**Computed linear thermal expansion coefficient at 300 K and basal-plane product of resistivity and mean free path of crystals of space group P4/mmm**

The table lists 12 crystals of space group P4/mmm. For each one it gives the linear thermal expansion coefficient at 300 K and basal-plane product of resistivity and mean free path. All values were calculated with PBEsol in VASP 6.6.1.

| crystal | linear thermal expansion at 300 K (×10⁻⁶/K) | basal-plane product of resistivity and mean free path (×10⁻¹⁶ Ω m²) |
|---|---|---|
| TiTaC2 | 5.3 | 9.365 |
| ZrTiC2 | 6.3 | 27.523 |
| RhIr | 6.8 | 3.566 |
| NbWSi4 | 6.8 | 16.862 |
| ZrHfN2 | 6.1 | 6.510 |
| TaNbW2 | 5.4 | 6.687 |
| TaCo2Ag | 9.5 | 34.324 |
| ZrAl | 9.2 | 8.435 |
| Al2Mo | 4.2 | 14.966 |
| TaAl3 | 12.1 | 9.581 |
| Co2NiSi3 | 14.4 | 7.292 |
| Ti2RuMo | 7.0 | 6.203 |

The basal-plane product of resistivity and mean free path ranges from 3.566 ×10⁻¹⁶ Ω m² for RhIr up to 34.324 ×10⁻¹⁶ Ω m² for TaCo2Ag. The linear thermal expansion coefficient at 300 K and the basal-plane product of resistivity and mean free path show no clear link in this table.